## Effective hole mass and formation energy of crystals that contain arsenic

The effective hole mass and formation energy listed here for 11 crystals that contain arsenic are calculated values (rev-vdW-DF2, VASP).

```
crystal       structure  hole mass (mₑ)  formation energy (eV/atom)
WSiAs2O8             Pm            1.70                      -1.822
AlInAsCl            R3m            0.75                      -0.449
Ge2Sn2AsS2Cl         Pm            0.53                      -0.386
Ge2SbAsS5          P3m1            1.12                      -0.306
GaAsP2S6           P2_1            0.67                      -0.282
GaBAsN             Amm2            0.29                      -0.252
AsS                C2/c            0.69                      -0.189
As4Te3S3             Cm            0.30                      -0.084
Al2B4As3N3         Amm2            0.54                      -0.069
B4AsN3            P-6m2            0.07                       0.181
AlB7As8            Pmm2            0.37                       0.506
```

The formation energy ranges from -1.822 eV/atom for WSiAs2O8 to 0.506 eV/atom for AlB7As8. On the whole, the formation energy is lower for crystals whose effective hole mass is larger. Not every pair fits. Although the effective hole mass of AsS is larger than that of Ge2Sn2AsS2Cl (0.69 mₑ, 0.53 mₑ), its formation energy, -0.189 eV/atom, is higher than the -0.386 eV/atom of Ge2Sn2AsS2Cl. Some of these crystals exist only on paper, and calculations of this kind do not show which of them can be made.